**Table of surface energy and work function for films that contain boron**

The following table gives calculated surface energy and work function for 10 films that contain boron. The calculations used PBEsol as implemented in Quantum ESPRESSO 7.5.

| crystal | crystal structure | film | surface energy (J/m²) | work function (eV) |
|---|---|---|---|---|
| CuRuBC(010) | Amm2 | 3.5 Å | 1.98 | 4.9 |
| CoB(010) | Pnma | 4.6 Å | 3.48 | 5.5 |
| Ti2BC(100) | P2_1/m | 8.7 Å | 1.87 | 3.2 |
| CoReB(100) | Pnma | 8.3 Å | 3.84 | 5.4 |
| MoB4(110) | Immm | 5.1 Å | 2.32 | 5.0 |
| CoB4(010) | Pnnm | 10.6 Å | 3.55 | 5.5 |
| Co2W2BAs(100) | Pmn2_1 | 5.1 Å | 2.86 | 4.8 |
| FeB(001) | Pnma | 5.9 Å | 3.24 | 4.8 |
| ScTaB2(100) | Pmn2_1 | 6.3 Å | 2.93 | 3.7 |
| LaNiBN(100) | P4/nmm | 3.7 Å | 1.65 | 2.8 |

Where the work function is larger, the surface energy is usually higher too. Take CuRuBC(010) and ScTaB2(100). The work function of CuRuBC(010) is larger, 4.9 eV against 3.7 eV, but its surface energy, 1.98 J/m², is lower than that of ScTaB2(100), 2.93 J/m². MoB4(110) is a further exception when compared with FeB(001). Its work function is larger, 5.0 eV versus 4.8 eV, but its surface energy is lower, 2.32 J/m² versus 3.24 J/m². The 4 crystals that contain cobalt have a mean surface energy of 3.43 J/m². For the others, the mean is 2.33 J/m². Among the crystals listed, CoReB(100) has the highest surface energy, at 3.84 J/m², and LaNiBN(100) the lowest surface energy, at 1.65 J/m².